For 11 crystals that contain arsenic, the table gives the density and minimum optical phonon frequency as calculated with revPBE using SIESTA. Mean atomic masses come from the chemical formulas, not from the calculations.

| crystal | structure | mean atomic mass (u) | density (g/cm³) | min. optical phonon at Γ (cm⁻¹) |
|---|---|---|---|---|
| Al3SbAs2 | Imm2 | 58.76 | 3.7 | 78 |
| MgSnAs2 | P3m1 | 73.21 | 4.1 | 55 |
| CsCd4As3 | P4/mmm | 100.91 | 5.8 | 38 |
| AlAs | wurtzite | 50.95 | 3.5 | 74 |
| LiCrAsBr | P3m1 | 53.44 | 4.3 | 82 |
| LiCrAsI | P3m1 | 65.19 | 4.7 | 80 |
| MnAs2O6 | P-31m | 33.42 | 5.0 | 145 |
| ZnSnAs2 | I-42d | 83.48 | 5.0 | 55 |
| Al3Sb2As | Imm2 | 66.56 | 3.9 | 68 |
| HgAs2O6 | P-31m | 49.60 | 6.6 | 87 |
| GaInSbAs | R3m | 95.31 | 5.0 | 43 |

- MnAs2O6 has the highest minimum optical phonon frequency in the table (145 cm⁻¹). The lowest belongs to CsCd4As3 (38 cm⁻¹).
- The minimum optical phonon frequency mostly falls as the mean atomic mass rises across the table.
- Compared with AlAs, LiCrAsI has the higher mean atomic mass (65.19 u against 50.95 u) and still the higher minimum optical phonon frequency (80 cm⁻¹ against 74 cm⁻¹).